## Volumes per atom of crystals that contain mercury: calculated values

We calculated the volumes per atom of 12 crystals that contain mercury using PBEsol as implemented in GPAW. The table below collects the values. The mean atomic mass in the table was not a result of the calculations. It followed directly from the chemical formula.

```json
[
  {"crystal": "ZnHgSeS", "structure": "P3m1", "mean atomic mass (u)": 94, "volume per atom (Å³)": 23.82},
  {"crystal": "MgCd2HgS4", "structure": "Cm", "mean atomic mass (u)": 72, "volume per atom (Å³)": 24.32},
  {"crystal": "BeHg2SeS2", "structure": "P3m1", "mean atomic mass (u)": 92, "volume per atom (Å³)": 22.50},
  {"crystal": "HgSnS2", "structure": "R-3m", "mean atomic mass (u)": 96, "volume per atom (Å³)": 21.80},
  {"crystal": "HgTe", "structure": "P3_221", "mean atomic mass (u)": 164, "volume per atom (Å³)": 29.84},
  {"crystal": "Cu2HgSiO4", "structure": "Pmn2_1", "mean atomic mass (u)": 52, "volume per atom (Å³)": 11.91},
  {"crystal": "HgSnS2", "structure": "P3m1", "mean atomic mass (u)": 96, "volume per atom (Å³)": 26.19},
  {"crystal": "NaHg3", "structure": "Cu3Au type", "mean atomic mass (u)": 156, "volume per atom (Å³)": 23.05},
  {"crystal": "Zn2HgS3", "structure": "I2_12_12_1", "mean atomic mass (u)": 71, "volume per atom (Å³)": 18.94},
  {"crystal": "ZnHg3Se4", "structure": "P-43m", "mean atomic mass (u)": 123, "volume per atom (Å³)": 27.22},
  {"crystal": "Ba2FeHgO4", "structure": "P4/mmm", "mean atomic mass (u)": 74, "volume per atom (Å³)": 18.11},
  {"crystal": "Hg8SeS7", "structure": "P3m1", "mean atomic mass (u)": 119, "volume per atom (Å³)": 26.03}
]
```

Crystals with a higher mean atomic mass mostly had a larger volume per atom as well. The tendency did not hold for HgSnS2 (R-3m) and MgCd2HgS4. Although HgSnS2 (R-3m) had the higher mean atomic mass, 96 u against 72 u, its volume per atom was smaller (21.80 Å³ against 24.32 Å³). The volume per atom ranged from 11.91 Å³ for Cu2HgSiO4 to 29.84 Å³ for HgTe.